### Computed density and volume per atom for crystals of four elements

Below are calculated values for 17 crystals of four elements. The table gives the density and volume per atom, computed with PET-MAD-S 1.6 in UPET. The mean atomic mass column is not computed. It is fixed by the chemical formula.

| crystal | density (g/cm³) | volume per atom (Å³) | mean atomic mass (u) |
|---|---|---|---|
| HfTaAlC (P-3m1) | 10.83 | 15.3 | 99.6 |
| Al2GaSb2As (P3m1) | 4.52 | 27.1 | 73.7 |
| GaIn5Sb3As3 (Pm) | 5.58 | 30.6 | 102.8 |
| LuAgSb4O12 (P-1) | 6.45 | 13.7 | 53.4 |
| Sc4Cu4Se7S (Imm2) | 4.46 | 23.7 | 63.7 |
| SiGe2SnO8 (Cmm2) | 6.06 | 9.6 | 35.0 |
| NaLiSi4N6 (Cm) | 3.08 | 10.2 | 18.9 |
| Mg3Pb5SeS7 (R3m) | 6.23 | 23.5 | 88.3 |
| Mg2ZnCdO4 (Pm) | 4.70 | 12.8 | 36.3 |
| Zr4HfCN4 (R3m) | 8.28 | 12.3 | 61.1 |
| La2LuAl3O9 (Cmmm) | 7.17 | 10.5 | 45.2 |
| Rb4PdPtC4 (P-3m1) | 4.43 | 25.9 | 69.1 |
| Ag2HgSnSe4 (I-42m) | 6.26 | 28.2 | 106.4 |
| Ba2AuClO2 (R-3m) | 5.70 | 26.2 | 89.8 |
| LiIn2TlC2 (P-6m2) | 6.98 | 18.4 | 77.5 |
| KZrPBr2 (P-6m2) | 3.39 | 31.4 | 64.2 |
| Na3Li3CdBr8 (C2/m) | 3.70 | 25.2 | 56.1 |

- Of all crystals in the table, KZrPBr2 has the largest volume per atom and SiGe2SnO8 the smallest.
- In general, a larger volume per atom goes with a higher mean atomic mass.
- KZrPBr2 and HfTaAlC break the tendency. With 31.4 Å³, KZrPBr2 has a larger volume per atom than HfTaAlC, which has 15.3 Å³. Yet the mean atomic mass of KZrPBr2, 64.2 u, is lower than that of HfTaAlC, 99.6 u.
- Likewise, Rb4PdPtC4 and Mg3Pb5SeS7 run against the tendency. For Rb4PdPtC4, the volume per atom is 25.9 Å³ and the mean atomic mass is 69.1 u. For Mg3Pb5SeS7, the values are 23.5 Å³ and 88.3 u. So Rb4PdPtC4 has the larger volume per atom but the lower mean atomic mass.
- The 5 crystals that contain oxygen have a mean volume per atom of 14.6 Å³. The others have a mean of 22.6 Å³.